# Calculated density and volume per atom of crystals of space group P4/mmm

For each of 12 crystals of space group P4/mmm, the density and volume per atom were calculated using SCAN as implemented in VASP, and the results are collected in the following table.

```
crystal    density (g/cm³)  volume per atom (Å³)
RbPbI2Br              4.44                  46.9
KCdI2Br               4.20                  38.4
InSb                  6.93                  28.4
FeNi                  8.68                  11.0
CsSnBrCl2             3.70                  36.1
Ba2NbBiO6             7.02                  15.9
SnPbTeSe              7.17                  30.8
LaYS2                 5.20                  23.3
Ba2HfReO6             8.90                  13.7
La2In8Ir              8.43                  24.9
Ag2Au3               15.61                  17.2
RhRu                 12.73                  13.3
```

On the whole, the volume per atom tends to be smaller where the density is higher. SnPbTeSe and LaYS2 depart from this trend: SnPbTeSe has the higher density (7.17 g/cm³ against 5.20 g/cm³), yet its volume per atom is larger (30.8 Å³ against 23.3 Å³).

That SnPbTeSe is denser than LaYS2 in spite of its larger volume per atom is explained by the heavier atoms of SnPbTeSe: its mean atomic mass is 133.1 u, against 73.0 u. With density defined as mean atomic mass over volume per atom, this is sufficient to reverse the order. The 3 crystals that contain bromine have a mean density of 4.11 g/cm³, compared with 8.96 g/cm³ for the remainder. The density ranges from 3.70 g/cm³ for CsSnBrCl2 to 15.61 g/cm³ for Ag2Au3.